Calculations with LDA, performed in VASP, provide the mean nearest-neighbour distance, electron affinity, surface energy and ionisation energy of the 8 films that contain oxygen tabulated below.

```
crystal           crystal structure    film  mean nearest-neighbour distance (Å)  electron affinity (eV)  surface energy (J/m²)  ionisation energy (eV)
In2Si2O7(110)                  C2/m   5.1 Å                               1.7130                   5.438                   1.18                     7.6
GeO2(101)                    rutile   4.8 Å                               1.7370                   5.164                   1.45                     8.5
Nb2O5(010)                     Pmmn  19.3 Å                               1.8666                   5.143                   0.86                     6.0
Ga2O3(100)                     C2/m  17.7 Å                               1.8510                   4.920                   0.75                     7.3
Ta2O5(010)                     Cmmm   6.4 Å                               1.9167                   4.056                   0.94                     5.9
AlGaO3(100)                    C2/m   5.8 Å                               1.8251                   3.881                   0.88                     7.1
La2AlGaO6(11-20)                R-3  10.8 Å                               1.9694                   3.228                   1.44                     6.6
LaYSc2O6(010)                    Cm   5.1 Å                               2.0243                   1.803                   1.51                     4.5
```

The largest electron affinity in the table belongs to In2Si2O7(110) (5.438 eV), whereas the smallest electron affinity is found for LaYSc2O6(010) (1.803 eV). The data suggest an inverse link between electron affinity and mean nearest-neighbour distance, in the sense that a smaller mean nearest-neighbour distance is mostly found together with a larger electron affinity. A counterexample is provided by Nb2O5(010) and AlGaO3(100). The former has the larger electron affinity, 5.143 eV as opposed to 3.881 eV, but the larger mean nearest-neighbour distance, 1.8666 Å as opposed to 1.8251 Å.